For 20 crystals of space group P3m1, the longitudinal speed of sound and bulk modulus were computed with tblite 0.8.0 using GFN1-xTB. The values are collected in the table below. As for the mean atomic mass, it follows from the formula alone and is not a product of the calculations.

| crystal | longitudinal speed of sound (km/s) | bulk modulus (GPa) | mean atomic mass (u) |
|---|---|---|---|
| Al2Ga4As5N | 4.574 | 64.6 | 60.1 |
| Al3As2P | 5.708 | 68.3 | 43.6 |
| Si5GeSn2 | 5.246 | 67.1 | 56.3 |
| Ga3As2P | 4.729 | 60.7 | 65.0 |
| Ga3AlAs4 | 4.420 | 54.5 | 67.0 |
| GaInP2 | 5.197 | 71.1 | 61.6 |
| Si7Ge2Sn7 | 4.116 | 53.7 | 73.3 |
| Ga3AsP2 | 5.195 | 64.9 | 57.7 |
| Al3BAs2P2 | 6.336 | 82.0 | 37.9 |
| NbSi5C6 | 9.337 | 181.8 | 25.4 |
| AlIn2P3 | 5.123 | 67.7 | 58.3 |
| Ga2InAs3 | 4.094 | 59.2 | 79.8 |
| Si5Sn3 | 5.011 | 66.0 | 62.1 |
| SiGeSn2 | 4.319 | 65.2 | 84.5 |
| In3As2P | 3.880 | 57.5 | 87.5 |
| AlGa3SbP3 | 5.115 | 68.5 | 56.4 |
| GaAl3As4 | 4.943 | 64.6 | 56.3 |
| Al3Ga3SbAs5 | 4.465 | 60.6 | 65.5 |
| Al2Ga4As5P | 4.760 | 61.0 | 61.5 |
| Si2Ge3Sn | 4.986 | 68.8 | 65.5 |

The longitudinal speed of sound ranges from 3.880 km/s for In3As2P to 9.337 km/s for NbSi5C6. Broadly speaking, mean atomic mass and longitudinal speed of sound move in opposite directions: the crystals whose mean atomic mass is higher mostly show a lower longitudinal speed of sound.

The tendency is not without exceptions. Thus GaInP2 has a higher mean atomic mass than GaAl3As4 (61.6 u against 56.3 u), yet its longitudinal speed of sound is higher: 5.197 km/s compared with 4.943 km/s. Another departure concerns Si2Ge3Sn, whose mean atomic mass of 65.5 u is higher than the 60.1 u of Al2Ga4As5N. Even so, the longitudinal speed of sound of Si2Ge3Sn (4.986 km/s) is higher than that of Al2Ga4As5N (4.574 km/s). Down the group, the longitudinal speed of sound declines without interruption: Al3As2P 5.708 km/s, Ga3As2P 4.729 km/s, In3As2P 3.880 km/s.